**Calculated volume per atom and minimum optical phonon frequency for crystals of four elements**

For 7 crystals of four elements we now have volume per atom and minimum optical phonon frequency, calculated at the PET-MAD-S 1.6 level in UPET. They are all in the table.

```
crystal     structure  volume per atom (Å³)  min. optical phonon at Γ (cm⁻¹)
LaYPt4Sn4        P4mm                 22.20                           -37.47
Ti2TaNbRu4       Pmmm                 15.30                           103.04
YHfCu2Si4        P4mm                 16.41                           117.10
CsRbPb2I6      P4/mmm                 50.87                           -29.29
Pt4Te3SeS4        R3m                 24.34                            71.44
In2CuSbS2       I-4m2                 25.32                            34.56
TiNbMo2Si4       Pmm2                 14.91                           105.27
```

The minimum optical phonon frequency of YHfCu2Si4 is highest in the table at 117.10 cm⁻¹, while that of LaYPt4Sn4 is lowest at -37.47 cm⁻¹. In most cases the crystal with the larger volume per atom has the lower minimum optical phonon frequency. Not every pair follows it. For In2CuSbS2 the volume per atom is 25.32 Å³ and for LaYPt4Sn4 it is 22.20 Å³, but the minimum optical phonon frequency of In2CuSbS2 (34.56 cm⁻¹) is higher than that of LaYPt4Sn4 (-37.47 cm⁻¹). In the phonon table below, any negative frequency is an imaginary frequency. Where one shows up, the structure isn't stable as it is.